### Values of formation energy and lattice parameter a obtained for crystals of space group P4/mcc that contain silicon

Using VASP with PBE, the formation energy and lattice parameter a were computed for 8 crystals of space group P4/mcc that contain silicon. The table below summarises the results. The mean atomic mass did not come from the calculations. It was obtained directly from the formula of each crystal.

```
crystal  formation energy (eV/atom)  a (Å)  mean atomic mass (u)
MnW4Si                        −0.02  5.995                   136
Tm4CrSi                       −0.12  7.127                   126
Nb4VSi                        −0.14  6.280                    75
Hf4CrSi                       −0.27  6.588                   132
Nb4NiSi                       −0.37  6.251                    76
Ta4NiSi                       −0.41  6.240                   135
Ti4CoSi                       −0.43  6.043                    46
Hf4NiSi                       −0.51  6.525                   133
```

The largest lattice parameter a in the table was that of Tm4CrSi (7.127 Å), and the smallest was that of MnW4Si (5.995 Å). Within this table, the lattice parameter a showed no consistent dependence on the mean atomic mass.